Below are calculated values for 11 crystals that contain selenium. The table gives the longitudinal speed of sound and density, computed with SevenNet-l3i5 in SevenNet 0.13.0.

| crystal | structure | longitudinal speed of sound (km/s) | density (g/cm³) |
|---|---|---|---|
| NaLiY2Se4 | Cm | 4.0 | 4.400 |
| SrCaSn2Se6 | Fm-3m | 3.7 | 4.736 |
| Cd5SeS4 | C2/m | 4.2 | 5.949 |
| In2Cu2SeS3 | C2 | 4.3 | 4.886 |
| MgZnSe2 | P3m1 | 4.2 | 4.050 |
| La4Se3SO2 | Pmc2_1 | 3.8 | 5.609 |
| BeCd2Se2S | I-4m2 | 4.1 | 4.846 |
| CaCuSe2 | P4/mmm | 3.8 | 4.690 |
| Zn6Te4SeS | P3 | 3.8 | 5.202 |
| Zn4TeSe2S | I-42m | 4.2 | 4.995 |
| BeSe | zinc blende | 5.7 | 4.197 |

In this table, the density and the longitudinal speed of sound show no clear relation. The highest density belongs to Cd5SeS4, at 5.949 g/cm³. The lowest belongs to MgZnSe2, at 4.050 g/cm³.